The band gap, electron affinity and mean nearest-neighbour distance given below for 7 films with (11-20) faces that contain sulfur were obtained from r2SCAN calculations performed with the unnamed code.

```
crystal            crystal structure    film  band gap (eV)  electron affinity (eV)  mean nearest-neighbour distance (Å)
Zn2Cd2SeS3(11-20)                R3m   4.0 Å          2.672                     3.5                                2.346
MgS2(11-20)                     R-3m  10.0 Å          1.409                     3.8                                2.233
HgGeS(11-20)                    P3m1   5.3 Å          1.335                     4.2                                2.512
Hg2SeS(11-20)                   P3m1   6.4 Å          1.323                     4.5                                2.538
Sn2SeS(11-20)                   R-3m   8.4 Å          1.105                     3.6                                2.667
In2S3(11-20)                    R-3c   9.9 Å          0.950                     5.5                                2.526
CsCrS2(11-20)                   R-3m   7.3 Å          0.597                     2.5                                2.612
```

- There is a general tendency for the band gap to decrease as the mean nearest-neighbour distance increases.
- Zn2Cd2SeS3(11-20) and MgS2(11-20) provide a counterexample. The mean nearest-neighbour distance of Zn2Cd2SeS3(11-20) is larger (2.346 Å against 2.233 Å), but the band gap of Zn2Cd2SeS3(11-20) is larger (2.672 eV against 1.409 eV).
- Across the table, the band gap is largest for Zn2Cd2SeS3(11-20) (2.672 eV) and smallest for CsCrS2(11-20) (0.597 eV).